For 18 point defects in crystals that contain oxygen we calculated maximum atomic spin moment and maximum gap near the Fermi level with r2SCAN, using VASP, and collected the results in the table. The geometries were taken from an earlier relaxation with PBEsol.

\begin{tabular}{lrrrr}
\hline
crystal & crystal structure & defect & max. spin moment of an atom (μB) & max. gap near the Fermi level (eV) \\
\hline
ZnBe3O4 & I-42m & Zn vacancy, +0.5\% biaxial strain in the (001) plane, cell of 39 atoms & 0.326 & 4.7 \\
Si3GeO8 & Cmmm & Si vacancy (site 2 of 2), cell of 23 atoms & 0.556 & 4.4 \\
Mg6ZnO7 & C2/m & Mg vacancy (site 3 of 3), cell of 41 atoms & 0.296 & 4.4 \\
Sc3InO6 & R3 & Hg-doped, cell of 40 atoms & 0.137 & 3.6 \\
ScAl2GaO6 & Cm & Al vacancy (site 2 of 2), cell of 29 atoms & 0.717 & 3.5 \\
LuH3O3 & P6\_3 & Zr-doped, cell of 28 atoms & 0.056 & 3.1 \\
GeC3O8 & C2 & Sb-doped, cell of 24 atoms & 0.237 & 2.3 \\
MgZnO2 & P3m1 & Mg vacancy, cell of 35 atoms & 0.287 & 2.3 \\
ZrO2 & P4\_2/nmc & Mn-doped, cell of 24 atoms & 2.869 & 2.2 \\
Si2SnO6 & C2 & Sn vacancy, cell of 35 atoms & 0.726 & 1.9 \\
Li2TaNbO6 & R3 & Nb vacancy, cell of 39 atoms & 0.877 & 1.8 \\
AlGaCu2O4 & P-3m1 & Ga vacancy, cell of 31 atoms & 0.235 & 1.6 \\
SiGeN2O & P2\_1 & 25\% F & 0.348 & 1.6 \\
YCuO2 & R-3m & 25\% Cd & 0.161 & 1.5 \\
Ba2CuClO2 & R-3m & Cl vacancy, cell of 23 atoms & 0.013 & 1.3 \\
GeSn3O8 & Immm & Sn vacancy (site 1 of 2), cell of 23 atoms & 0.548 & 1.1 \\
VO2 & Pnma & N-doped, cell of 24 atoms & 1.076 & 0.9 \\
NaMnO2 & P-1 & Mn vacancy, cell of 31 atoms & 3.629 & 0.7 \\
\hline
\end{tabular}

Sorting the crystals by maximum atomic spin moment leaves the maximum gaps near the Fermi level without a clear trend. With a maximum atomic spin moment of 0.556 μB for the Si vacancy in Si3GeO8 and 0.548 μB for the Sn vacancy in GeSn3O8, the two are close in maximum atomic spin moment. Their maximum gaps near the Fermi level, 4.4 eV and 1.1 eV, are clearly apart. Of all entries, the Mn vacancy in NaMnO2 has the largest maximum atomic spin moment (3.629 μB) and the Cl vacancy in Ba2CuClO2 the smallest maximum atomic spin moment (0.013 μB).